## Crystals of two elements: bulk moduli

Using r2SCAN in the unnamed plane-wave code, the bulk moduli were calculated for 8 crystals of two elements, and the results are tabulated below. The mean atomic mass column follows directly from each formula and was not calculated.

```
crystal	structure	mean atomic mass (u)	bulk modulus (GPa)
GaSb	I-4m2	96	58
ZrMo2	Fd-3m	94	197
TiRu	CsCl type	74	229
BaS3	P-42_1m	58	38
Ru2Al3	I4/mmm	57	194
NbO2	P4_2/mnm	42	257
Ti2N	P4_2/mnm	37	216
NiF2	rutile	32	126
```

NbO2 has the highest bulk modulus (257 GPa), while BaS3 has the lowest bulk modulus (38 GPa). Sorting by mean atomic mass does not bring the bulk modulus into any clear order.